Listed here are 9 crystals of space group R-3m that contain chlorine with their volume per atom and band gap, as calculated with rev-vdW-DF2 in Quantum ESPRESSO 7.5. I did not calculate the mean atomic mass: it follows from the formula alone.

| crystal | volume per atom (Å³) | mean atomic mass (u) | band gap (eV) |
|---|---|---|---|
| HgCl2 | 26.06 | 90 | 1.80 |
| LaCl | 32.49 | 87 | 0.00 |
| PdBrCl | 22.42 | 74 | 0.00 |
| YCl | 27.51 | 62 | 0.00 |
| CdCl2 | 25.23 | 61 | 3.24 |
| PdCl2 | 20.78 | 59 | 0.00 |
| ZrNCl | 17.37 | 47 | 1.74 |
| ScCl | 22.98 | 40 | 0.00 |
| MgCl2 | 22.38 | 32 | 5.34 |

Of the crystals listed, LaCl has the largest volume per atom, 32.49 Å³, and ZrNCl the smallest, 17.37 Å³. On the whole, the volume per atom is larger where the mean atomic mass is higher.

The tendency does not hold for PdBrCl and CdCl2: with 74 u the mean atomic mass of PdBrCl is higher than the 61 u of CdCl2, while the volume per atom of PdBrCl, 22.42 Å³, is smaller than that of CdCl2, 25.23 Å³. In the series ScCl 22.98 Å³, YCl 27.51 Å³, LaCl 32.49 Å³ a single element is replaced by the next one down its group each time, and each replacement raises the volume per atom.